## Calculated transverse speed of sound and elastic constant C13 for crystals that contain sodium

The table lists the transverse speed of sound and elastic constant C13 of 13 crystals that contain sodium, calculated with MACE-MPA-0 in MACE.

| crystal | structure | transverse speed of sound (km/s) | C13 (GPa) |
|---|---|---|---|
| NaLiGeTeO6 | R3 | 2.64 | 5 |
| NaLiNbSbS6 | R3 | 1.91 | 7 |
| NaAlH4 | I-4m2 | 2.54 | 16 |
| NaNbO3 | R-3 | 2.97 | 22 |
| Na3Bi2PS6 | P-3m1 | 2.45 | 22 |
| NaMnP | P4/nmm | 2.88 | 25 |
| NaEuGa6 | P4/mmm | 1.92 | 28 |
| NaLaSO | P4/nmm | 2.63 | 37 |
| NaC | I4_1/acd | 2.96 | 38 |
| Na2Li2Ta3NbO12 | R3 | 3.18 | 59 |
| NaCu3O2 | R-3m | 1.16 | 59 |
| NaTi2BiO6 | P4/mmm | 3.78 | 117 |
| NaRu2BiO6 | P4/mmm | 2.52 | 151 |

The transverse speed of sound and the elastic constant C13 show no clear relation in this table. Of all the crystals listed, NaTi2BiO6 has the highest transverse speed of sound (3.78 km/s) and NaCu3O2 the lowest (1.16 km/s). With almost equal transverse speed of sound, 2.54 km/s for NaAlH4 and 2.52 km/s for NaRu2BiO6, the two crystals still differ clearly in elastic constant C13, 16 GPa against 151 GPa.